# Crystals that contain oxygen: formation energy, density, volume per atom and band gap

Listed below are 11 crystals that contain oxygen together with their formation energy, density, volume per atom and band gap, each obtained from a PBEsol calculation in Quantum ESPRESSO.

| crystal | structure | formation energy (eV/atom) | density (g/cm³) | volume per atom (Å³) | band gap (eV) |
|---|---|---|---|---|---|
| BaSrO4 | Pmmn | -1.9657 | 5.35 | 14.957 | 2.28 |
| InCu3O2 | Cmme | -0.3949 | 6.34 | 14.722 | 0.00 |
| NaH2IO2 | Cmcm | -0.2210 | 3.57 | 14.263 | 2.45 |
| BaZrNbPbO6 | P4_2/mmc | -2.7197 | 7.47 | 13.894 | 0.00 |
| Ba2ScTaO6 | Fm-3m | -3.2985 | 7.21 | 13.732 | 3.11 |
| Sr3LiIrO6 | R-3c | -2.2313 | 6.34 | 13.290 | 0.00 |
| La2CrNiO6 | R-3 | -2.5571 | 7.08 | 11.360 | 0.00 |
| TiCuO2 | R-3m | -2.0272 | 5.45 | 10.918 | 0.00 |
| Cr3O | P-31c | -0.4474 | 7.18 | 9.940 | 0.00 |
| GeCN2O | Cc | -0.2978 | 4.40 | 9.720 | 4.13 |
| LiCrO2 | C2/m | -2.1255 | 4.46 | 8.462 | 1.21 |

At -0.2210 eV/atom, the formation energy of NaH2IO2 exceeds that of every other entry, and at -3.2985 eV/atom, the formation energy of Ba2ScTaO6 is below all the rest. Taken as a whole, the table suggests that a lower density usually accompanies a higher formation energy.

An exception is InCu3O2 compared with LiCrO2: although the formation energy of InCu3O2 is higher (-0.3949 eV/atom against -2.1255 eV/atom), its density is higher (6.34 g/cm³ against 4.46 g/cm³). If the table is divided according to whether the crystals contain barium, the 3 that do have a mean formation energy of -2.6613 eV/atom and the rest -1.2878 eV/atom.